The table lists 10 gallium-doped crystals that contain carbon together with their change in volume per atom and maximum gap near the Fermi level, calculated with PBEsol in VASP 6.6.1.

| crystal | crystal structure | defect | change in volume (%) | max. gap near the Fermi level (eV) |
|---|---|---|---|---|
| SnC3O8 | C2 | Ga-doped, cell of 24 atoms | 7.5 | 1.82 |
| Sr2SiCN4 | C2/m | Ga-doped, cell of 32 atoms | 1.4 | 1.28 |
| ZnCO3 | R-3c | Ga-doped, cell of 40 atoms | 1.2 | 2.77 |
| ZrSiC2 | P6_3mc | Ga-doped, cell of 32 atoms | 1.1 | 0.84 |
| Si3Sn2C5 | R3m | Ga-doped, cell of 30 atoms | 1.0 | 1.02 |
| SiC | Imm2 | Ga-doped, −3% biaxial strain in the (110) plane, cell of 32 atoms | 0.8 | 0.72 |
| Si3SnC4 | P3m1 | Ga-doped, −1.5% biaxial strain in the (0001) plane, cell of 32 atoms | −0.4 | 0.91 |
| ZrC | P6_3mc | Ga-doped, cell of 36 atoms | −1.1 | 0.60 |
| Mg2C | antifluorite | Ga-doped, cell of 24 atoms | −1.1 | 0.69 |
| SnC | P3m1 | Ga-doped, cell of 30 atoms | −1.5 | 0.88 |

With respect to the maximum gap near the Fermi level, the extremes are Ga-doped ZnCO3 at 2.77 eV and Ga-doped ZrC at 0.60 eV. A larger change in volume per atom goes, as a rule, with a larger maximum gap near the Fermi level. An exception is Ga-doped ZrSiC2 compared with Ga-doped Si3SnC4. Although Ga-doped ZrSiC2 has the larger change in volume per atom, 1.1 % against −0.4 %, its maximum gap near the Fermi level of 0.84 eV is smaller than the 0.91 eV of Ga-doped Si3SnC4. Likewise, Ga-doped SiC has a larger change in volume per atom than Ga-doped SnC, at 0.8 % compared with −1.5 %, but the maximum gap near the Fermi level of Ga-doped SiC (0.72 eV) is smaller than that of Ga-doped SnC (0.88 eV).